With optB86b-vdW in VASP 6.6.1, the effective hole mass and minimum direct gap were calculated for 9 crystals of space group Pm, and the table collects the results. The calculations start from structures relaxed earlier with r2SCAN. No calculation is needed for the mean atomic mass, which follows from the formula.

| crystal | hole mass (mₑ) | minimum direct gap (eV) | mean atomic mass (u) |
|---|---|---|---|
| Ga3AlN4 | 0.603 | 2.450 | 37 |
| TaNb2SbO10 | 1.764 | 2.084 | 46 |
| HfSi7C8 | 1.294 | 1.839 | 29 |
| Y3AlN4 | 0.787 | 1.802 | 44 |
| Si7SnC8 | 0.662 | 1.673 | 26 |
| Sc3AlN4 | 0.415 | 1.639 | 27 |
| TaNb2PO10 | 1.938 | 1.560 | 40 |
| TaNb2AsO10 | 1.720 | 0.871 | 43 |
| AlIn3N4 | 0.182 | 0.392 | 53 |

In the table, the largest effective hole mass belongs to TaNb2PO10 (1.938 mₑ) and the smallest effective hole mass to AlIn3N4 (0.182 mₑ). The values of effective hole mass and mean atomic mass in the table appear unrelated. The effective hole mass follows no single direction in the series TaNb2PO10 1.938 mₑ, TaNb2AsO10 1.720 mₑ, TaNb2SbO10 1.764 mₑ, where one element moves down its group.